Films with (110) faces compared by density of states near the Fermi level and net spin moment per atom

Calculations with PBE in FLEUR supplied the density of states near the Fermi level and net spin moment per atom shown for the 10 films with (110) faces in this table.

| crystal | crystal structure | film | DOS within 0.2 eV of the Fermi level (states/eV per atom) | net moment per atom (μB) |
|---|---|---|---|---|
| MnZnNi2(110) | – | 8 Å, Mn at the surface | 0.592 | 1.147 |
| Ga2Fe3Co5(110) | – | 10 Å, Ga at the surface | 0.541 | 1.515 |
| MnCoPd2(110) | Pmmm | 8.9 Å | 0.985 | 1.636 |
| AlCo2Pt(110) | – | 8 Å, Pt at the surface | 1.219 | 0.770 |
| Al2CoRh(110) | P4/mmm | 6.2 Å | 0.583 | 0.072 |
| Fe3Ni5Ru2(110) | – | 9 Å, Ru at the surface | 1.071 | 1.452 |
| Al3Ni5W2(110) | – | 10 Å, W at the surface | 0.872 | 0.108 |
| FeRu(110) | – | 8 Å, Ru at the surface | 1.502 | 1.478 |
| Fe2RuOs(110) | – | 8 Å, Os at the surface | 1.304 | 1.237 |
| Mn2Fe3Ni5(110) | – | 9 Å, Mn at the surface | 0.878 | 1.932 |

Across these crystals, knowing the net spin moment per atom says little about the density of states near the Fermi level.